Listed here are 11 crystals of space group I-4m2 together with their densities of states near the Fermi level. The calculations used r2SCAN as implemented in VASP. The crystal structures were relaxed beforehand with PBEsol. The column of mean atomic mass is taken from the formulas alone.

```json
[
  {"crystal": "Si5C", "mean atomic mass (u)": 25.41, "DOS within 0.2 eV of the Fermi level (states/eV per atom)": 0.039},
  {"crystal": "Si3GeC2", "mean atomic mass (u)": 30.15, "DOS within 0.2 eV of the Fermi level (states/eV per atom)": 0.185},
  {"crystal": "CaCoNiP2", "mean atomic mass (u)": 43.93, "DOS within 0.2 eV of the Fermi level (states/eV per atom)": 0.369},
  {"crystal": "LiMnAgS2", "mean atomic mass (u)": 46.77, "DOS within 0.2 eV of the Fermi level (states/eV per atom)": 0.087},
  {"crystal": "CaCoNiAs2", "mean atomic mass (u)": 61.51, "DOS within 0.2 eV of the Fermi level (states/eV per atom)": 0.418},
  {"crystal": "MgCdGe", "mean atomic mass (u)": 69.78, "DOS within 0.2 eV of the Fermi level (states/eV per atom)": 0.437},
  {"crystal": "Ag2PdPbO4", "mean atomic mass (u)": 74.17, "DOS within 0.2 eV of the Fermi level (states/eV per atom)": 0.401},
  {"crystal": "CaCoNiSb2", "mean atomic mass (u)": 80.24, "DOS within 0.2 eV of the Fermi level (states/eV per atom)": 0.483},
  {"crystal": "Ge3Sn5C2", "mean atomic mass (u)": 83.55, "DOS within 0.2 eV of the Fermi level (states/eV per atom)": 0.067},
  {"crystal": "CaCoNiBi2", "mean atomic mass (u)": 115.13, "DOS within 0.2 eV of the Fermi level (states/eV per atom)": 0.468},
  {"crystal": "WMoGe", "mean atomic mass (u)": 117.47, "DOS within 0.2 eV of the Fermi level (states/eV per atom)": 0.677}
]
```

On the whole, density of states near the Fermi level follows mean atomic mass: where the mean atomic mass is higher, the density of states near the Fermi level tends to be higher. The trend does not hold for Ge3Sn5C2 and CaCoNiAs2. Although the mean atomic mass of Ge3Sn5C2 is higher (83.55 u versus 61.51 u), its density of states near the Fermi level is lower (0.067 states/eV per atom versus 0.418 states/eV per atom).